For 14 crystals of space group R-3m, the mean nearest-neighbour distance, longitudinal speed of sound, bulk modulus and Poisson's ratio below were calculated with MACE-MPA-0 in MACE 0.3.16.

```
crystal,mean nearest-neighbour distance (Å),longitudinal speed of sound (km/s),bulk modulus (GPa),Poisson's ratio
Sc4AlN5,2.207,9.855,208.73,0.2090
LiMnS2,2.481,4.856,39.73,0.2133
TaW2B6,1.962,5.796,220.70,0.2151
Zr2Ta3C5,2.263,7.413,327.91,0.2398
Lu2BiSb,3.059,3.234,58.32,0.2639
Hf3Si3N8,1.899,7.417,250.16,0.2651
MgGa2N2,2.084,5.206,84.62,0.2734
Zr6NbN7,2.288,7.545,256.49,0.3008
Hf4MoN5,2.240,5.737,270.78,0.3189
CdSnAs2,2.849,3.702,60.96,0.3242
RhPb,2.828,2.871,77.73,0.3795
Co3Cu3Sn2,2.543,4.557,149.44,0.3965
Co2NiRuSi4,2.379,6.271,235.78,0.4290
NiRuSi4,2.380,5.830,153.90,0.4433
```

The mean nearest-neighbour distance tends to be smaller where the longitudinal speed of sound is higher. Zr6NbN7 runs against this: its longitudinal speed of sound is higher than that of TaW2B6 (7.545 km/s against 5.796 km/s), but its mean nearest-neighbour distance is larger (2.288 Å against 1.962 Å). The mean nearest-neighbour distance ranges from 1.899 Å for Hf3Si3N8 to 3.059 Å for Lu2BiSb.